Consider 9 tellurium vacancies in crystals that contain tellurium. For each of them, gap between filled and empty levels, defect formation energy, outward shift of the neighbours and maximum shift of a host atom were calculated with PBE+D3(BJ), using VASP, and the results are collected in the table.

\begin{tabular}{lrrrrrr}
\hline
crystal & crystal structure & defect & gap between filled and empty levels (eV) & defect formation energy (eV) & mean outward shift of neighbours (Å) & max. shift of a host atom (Å) \\
\hline
WTeS & P-6m2 & Te vacancy, cell of 23 atoms & 0.00 & 1.84 & -0.145 & 0.19 \\
Sc2Te3 & R-3m & Te vacancy (3-fold site), cell of 34 atoms & 0.00 & 3.10 & 0.209 & 0.21 \\
PbBi4Te7 & P-3m1 & Te vacancy (site 3 of 4), cell of 35 atoms & 0.38 & 1.85 & -0.205 & 0.22 \\
InSbTe2Se & R3m & Te vacancy (site 2 of 4), cell of 29 atoms & 0.00 & 1.55 & 0.220 & 0.24 \\
BiSb3Te5S & Cm & Te vacancy (site 3 of 5), cell of 29 atoms & 0.18 & 1.40 & -0.232 & 0.25 \\
In4TeSe2S & R3m & Te vacancy, cell of 31 atoms & 0.28 & 1.49 & -0.340 & 0.36 \\
BiSb3Te4S2 & R3m & Te vacancy (site 4 of 4), cell of 29 atoms & 0.16 & 1.64 & -0.176 & 0.41 \\
In2TeSe & R3m & Te vacancy, cell of 27 atoms & 0.46 & 1.48 & -0.429 & 0.51 \\
BiSbTe3 & P2\_1/m & Te vacancy (next to 3 Bi and 3 Sb), cell of 29 atoms & 0.21 & 1.89 & -0.125 & 0.51 \\
\hline
\end{tabular}

Gap between filled and empty levels and outward shift of the neighbours tend to move in opposite directions here, a larger gap between filled and empty levels mostly coming with a smaller outward shift of the neighbours. The Te vacancy in BiSbTe3 runs against this trend. Its gap between filled and empty levels is larger than that of the Te vacancy in BiSb3Te4S2 (0.21 eV against 0.16 eV), yet its outward shift of the neighbours is larger (-0.125 Å against -0.176 Å).